## Computed densities of states near the Fermi level of crystals of space group P4mm that contain carbon

The following 6 crystals of space group P4mm that contain carbon were calculated with LDA in GPAW. The table gives their densities of states near the Fermi level. All structures had previously been relaxed with PBEsol. The column for mean atomic mass is derived from the formula of each crystal and involves no calculation. Calculations of this kind do not show whether all of these crystals can be made. Some of them exist only on paper.

| crystal | mean atomic mass (u) | DOS within 0.2 eV of the Fermi level (states/eV per atom) |
|---|---|---|
| TiCr2MoC2 | 45 | 0.640 |
| TiCr2WC2 | 60 | 0.608 |
| TiVCr2C2 | 38 | 0.457 |
| Na2Ni2CS | 35 | 0.447 |
| TiNbCr2C2 | 45 | 0.429 |
| TiTaCr2C2 | 59 | 0.423 |

At 0.640 states/eV per atom, the density of states near the Fermi level of TiCr2MoC2 is the highest in the set. The density of states near the Fermi level of TiTaCr2C2, 0.423 states/eV per atom, is the lowest. The data give no clear connection between density of states near the Fermi level and mean atomic mass.

The density of states near the Fermi level is almost equal for TiNbCr2C2 and TiTaCr2C2, at 0.429 states/eV per atom and 0.423 states/eV per atom. Their mean atomic mass differs clearly, with 45 u against 59 u. Moving down the group in TiVCr2C2 0.457 states/eV per atom, TiNbCr2C2 0.429 states/eV per atom, TiTaCr2C2 0.423 states/eV per atom, the density of states near the Fermi level drops steadily.